**Crystals that contain selenium and their median optical transition energy, refractive index at 589 nm and extinction coefficient at 193 nm**

This table covers 6 crystals that contain selenium. For each crystal it gives the median optical transition energy, refractive index at 589 nm and extinction coefficient at 193 nm. The values come from calculations with r2SCAN (shifted to the HSE12 gap) in VASP.

```
crystal             median optical transition energy (eV)  refractive index at 589 nm  extinction coefficient at 193 nm
Ga2TeSeS (Cc)                                       6.326                        2.60                             1.827
AlGaTeSeS (Cc)                                      6.672                        2.48                             1.846
AlGa3Te2Se2S2 (P1)                                  6.467                        2.56                             1.825
Al2TeSeS (Cc)                                       6.769                        2.41                             1.950
ZnCu2GeSe4 (I-42m)                                  5.271                        3.31                             1.619
Al3GaTe2Se2S2 (P1)                                  6.814                        2.43                             1.863
```

Compare the median optical transition energy with the refractive index at 589 nm. Where the median optical transition energy is higher, the refractive index at 589 nm tends to be lower. Not every pair follows the trend. For Al3GaTe2Se2S2, the median optical transition energy is 6.814 eV and the refractive index at 589 nm is 2.43. For Al2TeSeS, they are 6.769 eV and 2.41. So Al3GaTe2Se2S2 has the higher median optical transition energy but the higher refractive index at 589 nm.